## Computed effective electron mass, minimum direct gap, density and effective hole mass for a set of crystals that contain zinc

Calculated effective electron mass, minimum direct gap, density and effective hole mass are given below for 8 crystals that contain zinc. All values were obtained with PBE using VASP.

```
crystal      structure  electron mass (mₑ)  minimum direct gap (eV)  density (g/cm³)  hole mass (mₑ)
CaZnRh4O8        F-43m                 0.7                      0.9             6.30           3.810
Mg3ZnO4           R-3m                 0.3                      3.1             4.31           1.117
CaZn3O4          P-43m                 0.2                      1.4             4.60           0.909
Mg2Zn5SeS6         R3m                 0.2                      1.7             3.58           0.636
ZnHgSiSe4          I-4                 0.1                      1.3             5.36           0.796
Mg2Zn2Te3Se       Pmm2                 0.1                      1.3             4.41           0.550
ZnCdTe2           Pmm2                 0.1                      0.7             5.49           0.154
ZnCdTeSe          Pmm2                 0.1                      0.5             5.39           0.138
```

On the whole, the minimum direct gap tends to be smaller where the density is higher. Compare CaZnRh4O8 and ZnCdTeSe: the density is higher for CaZnRh4O8 (6.30 g/cm³ as opposed to 5.39 g/cm³), yet the minimum direct gap of CaZnRh4O8 is larger, at 0.9 eV against 0.5 eV. CaZnRh4O8 has the highest density in the table, at 6.30 g/cm³, while Mg2Zn5SeS6 has the lowest, at 3.58 g/cm³. The 3 crystals that contain magnesium have a mean density of 4.10 g/cm³. For the remainder the mean is 5.43 g/cm³. As PBE generally overestimates volumes slightly, the densities given here are likely to be a little too low.